**Crystals that contain silver, elastic constant C12 and shear modulus from calculation**

The table lists the elastic constant C12 and shear modulus of 8 crystals that contain silver, calculated with PET-OMat-S in UPET. Mean atomic masses are derived from the formulae and do not result from the calculations.

| crystal | mean atomic mass (u) | C12 (GPa) | shear modulus (GPa) |
|---|---|---|---|
| In3Ag5 (P-3m1) | 110 | 50.5 | 10 |
| InCu2Ag3 (P-6m2) | 94 | 72.8 | 27 |
| Cu2AgSn (P-6m2) | 88 | 80.8 | 14 |
| NiAg (WC type) | 83 | 105.3 | 51 |
| Li4InAgSn2 (R-3m) | 61 | 25.3 | 13 |
| AlAgS2 (P3m1) | 50 | 76.4 | 11 |
| Li4InAgGe2 (R-3m) | 49 | 29.3 | 13 |
| AgPO3 (R-3) | 37 | 114.5 | 48 |

Among the listed crystals, elastic constant C12 is highest for AgPO3 (114.5 GPa) and lowest for Li4InAgSn2 (25.3 GPa). A higher shear modulus is mostly accompanied by a higher elastic constant C12. For Li4InAgSn2 and In3Ag5 the trend does not hold: Li4InAgSn2 has the higher shear modulus (13 GPa, 10 GPa for In3Ag5), and its elastic constant C12 of 25.3 GPa is lower than the 50.5 GPa of In3Ag5. The 4 crystals that contain indium have a mean elastic constant C12 of 44.5 GPa, against 94.2 GPa for the remainder.